The following table holds calculated values of the mean nearest-neighbour distance, minimum direct gap and surface energy for 7 films with (11-20) faces. The calculations were done with PBE in VASP.

| crystal | crystal structure | film | mean nearest-neighbour distance (Å) | minimum direct gap (eV) | surface energy (J/m²) |
|---|---|---|---|---|---|
| Cs2O(11-20) | R-3m | 10.7 Å | 2.720 | 0.577 | 0.16 |
| GaAlSb2(11-20) | P3m1 | 6.6 Å | 2.676 | 0.927 | 0.46 |
| Ga2In2AsP3(11-20) | R3m | 4.1 Å | 2.391 | 1.930 | 0.41 |
| MgZnSeS(11-20) | R3m | 8.1 Å | 2.381 | 2.475 | 0.34 |
| Li2NbSbO6(11-20) | R-3 | 5.2 Å | 1.918 | 2.481 | 0.80 |
| MgAl2N2(11-20) | R-3m | 6.1 Å | 1.909 | 0.952 | 1.69 |
| LiAlO2(11-20) | R-3m | 8.4 Å | 1.888 | 3.523 | 1.96 |

Of all crystals listed, Cs2O(11-20) has the largest mean nearest-neighbour distance, at 2.720 Å, and LiAlO2(11-20) the smallest, at 1.888 Å. A tendency can be seen for the mean nearest-neighbour distance to be smaller where the surface energy is higher. This does not hold for GaAlSb2(11-20) and MgZnSeS(11-20). The surface energy of GaAlSb2(11-20) is higher (0.46 J/m² against 0.34 J/m²), but its mean nearest-neighbour distance is larger, at 2.676 Å against 2.381 Å.